### Calculated outward shift of the neighbours and maximum shift of a host atom for sulfur vacancies

For 8 sulfur vacancies we have calculated the outward shift of the neighbours and maximum shift of a host atom with PET-OMat-S, and the runs were done in UPET 0.3.1. The results are tabulated below.

```
crystal    crystal structure                                               defect  mean outward shift of neighbours (Å)  max. shift of a host atom (Å)
MoSBr                  F-43m                          S vacancy, cell of 23 atoms                                 −0.09                            0.1
MgHgS2                   R3m  S vacancy (next to 3 Hg and 1 Mg), cell of 27 atoms                                 −0.29                            0.6
Zn3SeS2                  R3m            S vacancy (site 4 of 4), cell of 35 atoms                                 −0.20                            0.6
Zr2CS               P6_3/mmc                          S vacancy, cell of 31 atoms                                  0.01                            0.0
Mg2SeS                   R3m            S vacancy (site 1 of 2), cell of 31 atoms                                 −0.14                            0.3
Al4InCuS8                R3m  S vacancy (next to 3 Al and 1 In), cell of 27 atoms                                 −0.13                            1.4
Zn4CdSeS4                R3m            S vacancy (site 1 of 4), cell of 29 atoms                                 −0.21                            0.6
Na3AuS2                 R-3c                          S vacancy, cell of 23 atoms                                 −1.98                            2.0
```

The outward shift of the neighbours is largest for the S vacancy in Zr2CS (0.01 Å) and smallest for the S vacancy in Na3AuS2 (−1.98 Å). On the whole, crystals with a larger outward shift of the neighbours have a smaller maximum shift of a host atom. The tendency is not without exceptions. Compare the S vacancy in Al4InCuS8 and the S vacancy in MgHgS2. Although the S vacancy in Al4InCuS8 has the larger outward shift of the neighbours (−0.13 Å, with −0.29 Å for the S vacancy in MgHgS2), its maximum shift of a host atom is larger, at 1.4 Å against 0.6 Å.